We calculated the volume per atom, band gap and formation energy for 13 crystals of space group I-42m that contain selenium using PBE in GPAW 26.7.0, and the results are gathered in the table. Keep in mind that the mean atomic mass is simply worked out from the formula and is not an output of the calculations.

```json
[
  {"crystal": "CaZrAl2Se6", "volume per atom (Å³)": 22.8, "mean atomic mass (u)": 65.9, "band gap (eV)": 0.00, "formation energy (eV/atom)": -0.862},
  {"crystal": "Ca2GaCuSe4", "volume per atom (Å³)": 28.8, "mean atomic mass (u)": 66.2, "band gap (eV)": 0.79, "formation energy (eV/atom)": -1.044},
  {"crystal": "ScZn2CuSe4", "volume per atom (Å³)": 24.2, "mean atomic mass (u)": 69.4, "band gap (eV)": 1.28, "formation energy (eV/atom)": -0.832},
  {"crystal": "Zn2GaCuSe4", "volume per atom (Å³)": 23.2, "mean atomic mass (u)": 72.5, "band gap (eV)": 0.43, "formation energy (eV/atom)": -0.595},
  {"crystal": "Cu3AsSe4", "volume per atom (Å³)": 22.3, "mean atomic mass (u)": 72.7, "band gap (eV)": 0.00, "formation energy (eV/atom)": -0.153},
  {"crystal": "BaZrAl2Se6", "volume per atom (Å³)": 23.9, "mean atomic mass (u)": 75.6, "band gap (eV)": 0.00, "formation energy (eV/atom)": -0.962},
  {"crystal": "Rb3VSe4", "volume per atom (Å³)": 45.0, "mean atomic mass (u)": 77.9, "band gap (eV)": 1.34, "formation energy (eV/atom)": -0.974},
  {"crystal": "Zn2InCuSe4", "volume per atom (Å³)": 24.5, "mean atomic mass (u)": 78.1, "band gap (eV)": 0.20, "formation energy (eV/atom)": -0.573},
  {"crystal": "Rb3NbSe4", "volume per atom (Å³)": 46.9, "mean atomic mass (u)": 83.1, "band gap (eV)": 2.04, "formation energy (eV/atom)": -1.064},
  {"crystal": "Rb3SbSe4", "volume per atom (Å³)": 48.6, "mean atomic mass (u)": 86.8, "band gap (eV)": 1.42, "formation energy (eV/atom)": -0.776},
  {"crystal": "Ag3AsSe4", "volume per atom (Å³)": 26.9, "mean atomic mass (u)": 89.3, "band gap (eV)": 0.00, "formation energy (eV/atom)": -0.070},
  {"crystal": "In2CdSe4", "volume per atom (Å³)": 29.9, "mean atomic mass (u)": 94.0, "band gap (eV)": 0.76, "formation energy (eV/atom)": -0.585},
  {"crystal": "Au3AsSe4", "volume per atom (Å³)": 26.6, "mean atomic mass (u)": 122.7, "band gap (eV)": 0.00, "formation energy (eV/atom)": 0.046}
]
```

Of all entries, Rb3SbSe4 has the largest volume per atom (48.6 Å³) and Cu3AsSe4 has the smallest volume per atom (22.3 Å³). Looking down the table, you will see that a larger volume per atom mostly comes with a larger band gap, although not in every case. Zn2GaCuSe4 runs against this trend. Its band gap is larger than that of Ag3AsSe4 (0.43 eV against 0.00 eV), yet its volume per atom is smaller (23.2 Å³ against 26.9 Å³). ScZn2CuSe4 is another exception. Its band gap is larger than that of In2CdSe4 (1.28 eV against 0.76 eV), yet its volume per atom, at 24.2 Å³, is smaller than the 29.9 Å³ of In2CdSe4. Averaged over the 3 crystals that contain rubidium, the volume per atom is 46.8 Å³, compared with 25.3 Å³ for the rest.